# Calculated Debye temperature and elastic constant C12 for crystals of four elements

The values below were calculated, not measured. They cover Debye temperature and elastic constant C12 for 11 crystals of four elements and were obtained with PBEsol in Quantum ESPRESSO 7.5.

```json
[
  {"crystal": "CsRbTiF6", "structure": "P3m1", "elastic Debye temperature (K)": 208.24, "C12 (GPa)": 20},
  {"crystal": "Ga4SbAs2P", "structure": "R3m", "elastic Debye temperature (K)": 311.67, "C12 (GPa)": 45},
  {"crystal": "Ga2InSb2P", "structure": "I-4m2", "elastic Debye temperature (K)": 251.35, "C12 (GPa)": 29},
  {"crystal": "ZrNbCN", "structure": "P4/mmm", "elastic Debye temperature (K)": 724.14, "C12 (GPa)": 239},
  {"crystal": "MgZnHgS3", "structure": "P3m1", "elastic Debye temperature (K)": 241.23, "C12 (GPa)": 50},
  {"crystal": "ScInCu2O4", "structure": "P-3m1", "elastic Debye temperature (K)": 391.19, "C12 (GPa)": 84},
  {"crystal": "Al4CoPtRu2", "structure": "P4/mmm", "elastic Debye temperature (K)": 492.75, "C12 (GPa)": 154},
  {"crystal": "ZnAg2SnS4", "structure": "I-42m", "elastic Debye temperature (K)": 232.31, "C12 (GPa)": 59},
  {"crystal": "ZnCd2Te2Se", "structure": "P3m1", "elastic Debye temperature (K)": 185.53, "C12 (GPa)": 35},
  {"crystal": "Si4GePbN8", "structure": "F-43m", "elastic Debye temperature (K)": 784.83, "C12 (GPa)": 186},
  {"crystal": "ScInCu2O4", "structure": "R-3m", "elastic Debye temperature (K)": 390.04, "C12 (GPa)": 77}
]
```

Where the Debye temperature was higher, the elastic constant C12 was mostly higher too. Ga4SbAs2P and ZnAg2SnS4 did not fit the tendency. Ga4SbAs2P had the higher Debye temperature, 311.67 K against 232.31 K, and still the lower elastic constant C12, 45 GPa against 59 GPa. At the top of the range in elastic constant C12 stood ZrNbCN with 239 GPa, and at the bottom CsRbTiF6 with 20 GPa.